Data on films that contain tin: ionisation energy and minimum direct gap

All ionisation energy and minimum direct gap values for the 12 films that contain tin below were calculated in Quantum ESPRESSO 7.5 at the PBE level.

| crystal | crystal structure | film | ionisation energy (eV) | minimum direct gap (eV) |
|---|---|---|---|---|
| SnC(110) | zinc blende | 3.6 Å, H-capped | 5.0 | 3.32 |
| SnPbO2(110) | Imma | 3.9 Å | 4.9 | 1.68 |
| CdSnS3(11-20) | R-3 | 6.6 Å | 6.3 | 1.58 |
| Ge2Sn(11-20) | P3m1 | 6.4 Å, H-capped | 4.7 | 1.07 |
| GeSnSe2(110) | Cmc2_1 | 12.5 Å | 4.6 | 0.99 |
| Si2Ge2SnC(010) | Cm | 3.7 Å | 4.8 | 0.93 |
| SnPb4Se5(100) | I4/mmm | 8.8 Å | 4.5 | 0.93 |
| TiSnS4(110) | Imma | 10.2 Å | 6.3 | 0.85 |
| SiSn(010) | Imm2 | 11.1 Å, H-capped | 4.6 | 0.73 |
| Cs2SnI6(111) | Fm-3m | 7.0 Å | 5.8 | 0.70 |
| Ge3Sn(11-20) | R3m | 8.5 Å, H-capped | 4.5 | 0.69 |
| ZnSnAs2(11-20) | P3m1 | 8.4 Å | 4.9 | 0.54 |

The values give no clear sign that the minimum direct gap depends on the ionisation energy here. The minimum direct gap is largest for SnC(110), at 3.32 eV, and smallest for ZnSnAs2(11-20), at 0.54 eV.